Here we compare 18 crystals that contain scandium by their formation energy and effective hole mass. All values come from calculations with PBE in VASP.

| crystal | structure | formation energy (eV/atom) | hole mass (mₑ) |
|---|---|---|---|
| YScAlN3 | C2/c | -1.414 | 0.397 |
| Y2ScInN4 | Cccm | -1.219 | 0.406 |
| YSc3InN5 | R3m | -1.391 | 0.412 |
| Sc3Al2N5 | C2/m | -1.538 | 0.420 |
| Sc4GaN5 | C2/m | -1.496 | 0.431 |
| Y2ScAl2N5 | C2/m | -1.366 | 0.442 |
| Sc5GaN6 | C2/m | -1.566 | 0.449 |
| ScAlBr4Cl2 | P-1 | -1.494 | 0.802 |
| La2ScFeO6 | R-3 | -2.910 | 1.136 |
| NaScZr2O6 | I-42m | -3.044 | 1.305 |
| BaLaScO4 | I4mm | -3.214 | 1.512 |
| YScAl8In2N12 | Cm | -1.168 | 1.512 |
| Y3ScZrHfO10 | Cm | -3.557 | 1.771 |
| ScTi2TaO8 | I-4 | -3.049 | 1.810 |
| ScFeBi2O6 | Cm | -1.746 | 1.993 |
| CaSc2HfO6 | R3 | -3.444 | 2.178 |
| Sc2ZrPbO6 | R32 | -2.822 | 3.409 |
| Sc2TiAlO6 | R32 | -3.001 | 3.967 |

Of all entries, Sc2TiAlO6 has the largest effective hole mass, at 3.967 mₑ, and YScAlN3 the smallest effective hole mass, at 0.397 mₑ. The formation energy and the effective hole mass tend to move in opposite directions: a higher formation energy usually comes with a smaller effective hole mass.

YScAl8In2N12 runs against this tendency: its formation energy is higher than that of Sc3Al2N5 (-1.168 eV/atom against -1.538 eV/atom), yet its effective hole mass is larger (1.512 mₑ against 0.420 mₑ). ScTi2TaO8 and Sc2TiAlO6 have nearly the same formation energy (-3.049 eV/atom and -3.001 eV/atom) but clearly different effective hole masses (1.810 mₑ and 3.967 mₑ). Splitting the table, we find a mean effective hole mass of 2.120 mₑ for the 9 crystals that contain oxygen and of 0.586 mₑ for all others.